## Minimum direct gaps across crystals of space group Cm

What follows are the calculated minimum direct gaps of 14 crystals of space group Cm. The method was rev-vdW-DF2, and the program was VASP 6.6.1. Before these calculations, the structures had already been relaxed with PBEsol. The calculations did not produce the mean atomic mass. It follows from the formula of each crystal.

| crystal | minimum direct gap (eV) | mean atomic mass (u) |
|---|---|---|
| GeB12C2 | 2.3 | 15 |
| NbVO5 | 1.9 | 32 |
| Al4AsP3 | 1.7 | 34 |
| SiGeSnN4 | 1.2 | 39 |
| Al2AsP | 1.7 | 40 |
| Y2ScGaN4 | 1.3 | 44 |
| HfSiGeN4 | 0.5 | 48 |
| AlIn5N6 | 0.2 | 57 |
| ScIn5N6 | 0.5 | 59 |
| Li2HgSnSe3S | 0.9 | 75 |
| Ge3TeSeS | 0.3 | 76 |
| Na2HgSnSe3S | 0.6 | 79 |
| InSbTe3 | 0.6 | 124 |
| Ge2Bi2Te4Se | 0.4 | 128 |

The mean atomic mass and the minimum direct gap mostly pull in opposite directions. A higher mean atomic mass usually comes with a smaller minimum direct gap. Compare InSbTe3 with AlIn5N6. The mean atomic mass is 124 u for InSbTe3 and 57 u for AlIn5N6. The minimum direct gap is 0.6 eV for InSbTe3 and 0.2 eV for AlIn5N6. So InSbTe3 has the higher mean atomic mass but the larger minimum direct gap. The mean minimum direct gap comes to 0.4 eV for the 3 crystals that contain indium. It comes to 1.2 eV for all the others.